Table of degree of spin polarisation near the Fermi level, maximum atomic spin moment and density of states near the Fermi level for crystals of space group C2/m that contain nickel

We calculated the degree of spin polarisation near the Fermi level, maximum atomic spin moment and density of states near the Fermi level of 9 crystals of space group C2/m that contain nickel. The method was LDA. The program was FLEUR. The results are collected in the table below. The crystal structures were relaxed before these calculations. This was done with another method, PBEsol.

```
crystal   degree of spin polarisation (%)  max. spin moment of an atom (μB)  DOS within 0.2 eV of the Fermi level (states/eV per atom)
Ni2Cu2Ru                              6.3                               0.3                                                       1.54
Co3NiIr2                              8.2                               1.4                                                       1.40
CoNiCu                               63.3                               1.6                                                       0.97
Co5NiIr2                             14.7                               1.6                                                       1.40
CoNi5                                74.8                               1.7                                                       1.34
CoNi6                                75.2                               1.7                                                       1.37
Co2NiPt3                             59.5                               1.8                                                       1.14
FeCo2Ni3                             65.8                               2.4                                                       1.15
Fe3Ni2Pd                             37.7                               2.6                                                       0.97
```

The density of states near the Fermi level and the maximum atomic spin moment tend to move in opposite directions. Where the density of states near the Fermi level is higher, the maximum atomic spin moment is usually smaller. A few crystals may not follow this. Be careful with this trend. For FeCo2Ni3, the density of states near the Fermi level is 1.15 states/eV per atom and the maximum atomic spin moment is 2.4 μB. For CoNiCu, the density of states near the Fermi level is 0.97 states/eV per atom and the maximum atomic spin moment is 1.6 μB. Here the higher density of states near the Fermi level comes with a maximum atomic spin moment that is larger. The maximum atomic spin moment is largest for Fe3Ni2Pd. Its value is 2.6 μB. The maximum atomic spin moment is smallest for Ni2Cu2Ru. Its value is 0.3 μB.